Using the unnamed code at the PBEsol level, we obtained the elastic constant C11, elastic constant C12 and basal-plane Drude plasma energy of 12 crystals that contain titanium, as listed below.

```
crystal    structure  C11 (GPa)  C12 (GPa)  basal-plane Drude plasma energy (eV)
TiCu            P3m1         97      108.6                                 3.101
Ti2V2SiGe       P4mm        189      205.6                                 4.023
TiGaAgRu       I-4m2        207      197.0                                 4.652
TiCuAgRu       I-4m2        239      215.8                                 2.399
MgTiPt2       P4/mmm        265       90.6                                 4.456
TiTaW2        P4/mmm        325      181.3                                 7.940
TiNbPtRu        P4mm        359      144.9                                 4.458
TiTa2Ru3      P4/mmm        404      168.0                                 5.412
TiTaRe2         P4mm        407      198.9                                 6.023
TiMo2         I4/mmm        413      106.8                                 7.105
Ti2NbCN2      I4/mmm        564      230.4                                 7.339
TiNbC2        P4/mmm        576      196.6                                 5.885
```

- The basal-plane Drude plasma energy ranges from 2.399 eV for TiCuAgRu to 7.940 eV for TiTaW2.
- There is a clear tendency for the basal-plane Drude plasma energy to be higher in crystals whose elastic constant C11 is higher.
- Exceptions do occur. TiNbC2 has a higher elastic constant C11 than TiTaW2 (576 GPa against 325 GPa), yet its basal-plane Drude plasma energy is lower (5.885 eV against 7.940 eV).
- Of the crystals in the table, 3 contain tantalum. Their mean basal-plane Drude plasma energy is 6.458 eV, whereas that of the others is 4.824 eV.

Not all of these crystals are necessarily accessible, since calculations of this kind do not address whether they can be made, and some exist only on paper.